Values of lattice parameter a and formation energy were calculated for 10 crystals of space group Cmme that contain tungsten using r2SCAN in VASP 6.6.1 and are tabulated here.

```json
[
  {"crystal": "WMo", "a (Å)": 3.16, "formation energy (eV/atom)": 0.0039},
  {"crystal": "TaWMo4", "a (Å)": 3.18, "formation energy (eV/atom)": -0.0478},
  {"crystal": "AlW", "a (Å)": 3.21, "formation energy (eV/atom)": 0.0853},
  {"crystal": "NbW", "a (Å)": 3.21, "formation energy (eV/atom)": -0.0366},
  {"crystal": "TaW", "a (Å)": 3.23, "formation energy (eV/atom)": -0.0404},
  {"crystal": "NbReW", "a (Å)": 4.51, "formation energy (eV/atom)": -0.0875},
  {"crystal": "TiWSi4", "a (Å)": 4.54, "formation energy (eV/atom)": -0.3371},
  {"crystal": "WMoSi4", "a (Å)": 4.54, "formation energy (eV/atom)": -0.3838},
  {"crystal": "NbWSi4", "a (Å)": 4.59, "formation energy (eV/atom)": -0.3678},
  {"crystal": "TaWSi4", "a (Å)": 4.59, "formation energy (eV/atom)": -0.3361}
]
```

There is an inverse tendency: where the lattice parameter a is larger, the formation energy is usually lower. TaWSi4 is an exception to this: its lattice parameter a is larger than that of WMoSi4 (4.59 Å against 4.54 Å), yet its formation energy is higher (-0.3361 eV/atom against -0.3838 eV/atom). Despite a similar lattice parameter a of 4.51 Å for NbReW and 4.54 Å for TiWSi4, the two differ in formation energy: -0.0875 eV/atom against -0.3371 eV/atom.